The table lists change in volume per atom and distance to the site's neighbours for 7 point defects in crystals that contain sulfur, calculated with PBE+D3(BJ) in SIESTA.

| crystal | crystal structure | defect | change in volume (%) | mean distance to neighbours (Å) |
|---|---|---|---|---|
| SrLa2Se2S2 | Cc | 12.5% P | 0.14 | 3.1645 |
| Sn3Se4S2 | P3m1 | 25% Bi | 3.54 | 3.0783 |
| Hg2TeS | P-4m2 | 12.5% Br, −0.5% biaxial strain in the (001) plane | 1.75 | 3.0023 |
| Ga4Te2SeS | P3m1 | 6.25% Sn | 1.28 | 2.7967 |
| Zn2Cd2TeS3 | P3m1 | 12.5% In | 2.81 | 2.6455 |
| MgHg4S5 | I-4m2 | 10% P | -0.30 | 2.4998 |
| CsHSO4 | P2_1/c | N-doped, cell of 28 atoms | 1.39 | 1.3646 |

Of all entries, SrLa2Se2S2 with 12.5% P reaches the largest distance to the site's neighbours, 3.1645 Å, while N-doped CsHSO4 has the smallest distance to the site's neighbours, 1.3646 Å. A plot of change in volume per atom against distance to the site's neighbours for these crystals would show scatter rather than a trend. Averaged over the 3 crystals that contain selenium, the distance to the site's neighbours is 3.0132 Å, against 2.3780 Å for the rest.